Crystals of space group R3 that contain oxygen and their calculated effective electron mass, volume per atom and lattice parameter c

The effective electron mass, volume per atom and lattice parameter c of 14 crystals of space group R3 that contain oxygen were calculated with PBE, using SIESTA, and are collected in the table.

```
crystal     electron mass (mₑ)  volume per atom (Å³)  c (Å)
ScGa2InO6                 0.28                 11.45  14.22
Mg2Zn3CdO6                0.21                 13.05  15.87
HfZn2SnO6                 0.28                 11.87  14.31
ScAlGa2O6                 0.36                 10.26  13.57
Li2NbAsO6                 1.02                 10.86  14.27
MgTiCdSnO6                0.38                 12.18  14.55
YAlIn2O6                  0.29                 12.54  14.54
Al2GaInO6                 0.28                 10.08  13.45
GaIn3O6                   0.13                 12.62  14.47
AlIn3O6                   0.18                 12.15  14.27
Sc2AlInO6                 0.50                 11.49  14.16
Sc2AlBiO6                 0.92                 12.31  14.52
Mg2GeSnO6                 0.31                 10.90  13.85
HfZn2GeO6                 0.29                 10.96  13.92
```

The smallest lattice parameter c in the table is that of Al2GaInO6 (13.45 Å), and the largest lattice parameter c is that of Mg2Zn3CdO6 (15.87 Å). A larger volume per atom generally goes with a larger lattice parameter c in this set. The tendency does not hold for GaIn3O6 relative to MgTiCdSnO6: with 12.62 Å³ against 12.18 Å³, GaIn3O6 has the larger volume per atom, but its lattice parameter c of 14.47 Å is smaller than that of MgTiCdSnO6, 14.55 Å. Averaged over the 3 crystals that contain magnesium, the lattice parameter c is 14.76 Å. For the remaining crystals, the mean is 14.15 Å.